Crystals of space group P4/nmm: band gaps

This brief covers 9 crystals of space group P4/nmm. The band gaps in the table come from my HSE06 calculations in Quantum ESPRESSO. Structures had been relaxed with r2SCAN prior to these runs. The mean atomic mass is not a calculated result. It follows directly from the formula.

| crystal | mean atomic mass (u) | band gap (eV) |
|---|---|---|
| RbCdP | 76.28 | 1.1 |
| KCdP | 60.83 | 1.2 |
| NaZnP | 39.78 | 1.7 |
| NaMgP | 26.09 | 2.5 |
| LaCuSO | 62.63 | 2.9 |
| CaHgF4 | 52.78 | 3.8 |
| SrCaO2 | 39.92 | 4.9 |
| Na2BrCl | 40.33 | 5.7 |
| BaClF | 63.93 | 6.8 |

Across this table, knowing the band gap says little about the mean atomic mass. I find the largest band gap for BaClF (6.8 eV) and the smallest for RbCdP (1.1 eV). The crystals that contain phosphorus, 4 in number, average 1.6 eV in band gap, while the rest average 4.8 eV.